For 18 point defects in crystals that contain nickel, we calculated the distance to the site's neighbours and change in volume per atom with EAM, using LAMMPS. The results are collected in the following table.

| crystal | crystal structure | defect | mean distance to neighbours (Å) | change in volume (%) |
|---|---|---|---|---|
| Fe3Co2Ni | P4/mmm | Cu-doped, cell of 24 atoms | 2.48 | 0.5 |
| Fe6Co5Ni | Pmmm | 8.33% Cu | 2.48 | 0.3 |
| Ni | hcp | 2.78% Cu | 2.50 | 0.4 |
| FeNi2 | I4/mmm | 11.1% Co | 2.51 | −0.2 |
| Co5Ni4Pd | P3m1 | 25% Fe | 2.53 | 0.4 |
| Ni2Cu3 | R-3m | 12.5% Pt | 2.54 | 0.0 |
| FeNi3 | Cu3Au type | Al-doped, cell of 32 atoms | 2.55 | 0.8 |
| Fe2Ni9Pt | Cmmm | 5.56% Al | 2.55 | 1.7 |
| Co2NiPt | P3m1 | 11.1% Fe | 2.55 | −1.1 |
| Fe2NiPt | P4/mmm | 25% Co | 2.55 | 0.3 |
| Fe2Co2Ni3Pt | P4mm | Au-doped, cell of 32 atoms | 2.59 | 1.7 |
| FeCoNiPt | Pmmm | 12.5% Pd | 2.61 | 1.5 |
| NiPt | P4/mmm | Pd-doped, cell of 32 atoms | 2.63 | 0.1 |
| NiMo | P4/mmm | 25% W, +1.6% biaxial strain in the (001) plane | 2.66 | −1.0 |
| CoNiPd2 | P4/mmm | 25% Cu | 2.66 | 0.3 |
| CoNiPdPt | Pmmm | 25% Al | 2.68 | 2.3 |
| Al4NiPt | I422 | 25% Ag | 2.75 | 3.3 |
| ZrNi2 | cubic Laves | 12.5% Ti | 2.85 | −0.7 |

If you sort the crystals by change in volume per atom, the distance to the site's neighbours does not rise or fall in any clear pattern. If you take only the 8 crystals that contain iron, the mean distance to the site's neighbours is 2.54 Å, compared with 2.63 Å for the rest.